### Computed band gap, maximum zone-centre phonon frequency without LO shift, Poisson's ratio and longitudinal speed of sound across crystals of four elements

This table holds calculated band gap, maximum zone-centre phonon frequency without LO shift, Poisson's ratio and longitudinal speed of sound for 11 crystals of four elements. The method was PBEsol, and the program was VASP.

```
crystal      structure  band gap (eV)  max. phonon at Γ, no LO shift (cm⁻¹)  Poisson's ratio  longitudinal speed of sound (km/s)
GaB3SbAs3         Pmm2            0.2                                 647.3           0.1972                                 6.2
CaMg2CdS4           Cm            2.5                                 335.5           0.3986                                 5.0
Ga2InAsP2        I-4m2            0.7                                 346.8           0.2601                                 5.2
MgCd3Te2Se2       P3m1            0.5                                 271.4           0.3652                                 3.5
Ti3Co3Si2Ge      P-62m            0.0                                 438.9           0.2792                                 7.2
TaCoRhRu          Pmmm            0.0                                 232.4           0.2802                                 6.0
AlGaB2N4          Amm2            3.0                                 939.8           0.2253                                10.7
ScAl2InN4          R3m            1.5                                 707.6           0.2413                                 8.6
ScCu2IN2         P-6m2            0.0                                 430.6           0.3249                                 5.1
YMg2SbC         P4/mmm            0.0                                 516.7           0.1857                                 6.0
YScInN3           I4mm            0.6                                 575.5           0.2422                                 7.2
```

In most cases, where the longitudinal speed of sound is higher, the maximum zone-centre phonon frequency without LO shift is higher. Compare TaCoRhRu and ScCu2IN2. TaCoRhRu has the higher longitudinal speed of sound, 6.0 km/s against 5.1 km/s. Its maximum zone-centre phonon frequency without LO shift, 232.4 cm⁻¹, is still lower than the 430.6 cm⁻¹ of ScCu2IN2. The maximum zone-centre phonon frequency without LO shift spans from 232.4 cm⁻¹ for TaCoRhRu to 939.8 cm⁻¹ for AlGaB2N4.